Surface energy and work function of films that contain platinum

Calculations with PBEsol in the unnamed plane-wave code gave the surface energy and work function of 8 films that contain platinum, which are listed in the table.

```
crystal	crystal structure	film	surface energy (J/m²)	work function (eV)
Pt4SiGe(100)	C2/m	6.6 Å	1.3	5.059
PtSn4(110)	Ccce	5.6 Å	0.7	4.407
Co2PtSi6(10-10)	P-3m1	13.2 Å	1.8	4.941
YPt2Ge2(110)	P4/nmm	8.4 Å	1.2	4.270
CoNiPtRu(110)	P4mm	7.4 Å	2.8	5.190
NiPt3Si4(010)	P2_1/m	5.3 Å	1.8	4.769
NbPt8(001)	I4/mmm	5.9 Å	2.5	5.362
PtSnTe4(100)	C2/m	21.9 Å	0.1	4.569
```

Where the surface energy was higher, the work function was mostly larger too. An example that did not follow was YPt2Ge2(110) against PtSnTe4(100). The surface energy was 1.2 J/m² for YPt2Ge2(110) and 0.1 J/m² for PtSnTe4(100), yet the work function of YPt2Ge2(110) (4.270 eV) was smaller than that of PtSnTe4(100) (4.569 eV). NbPt8(001) came out with the largest work function (5.362 eV), while YPt2Ge2(110) had the smallest (4.270 eV).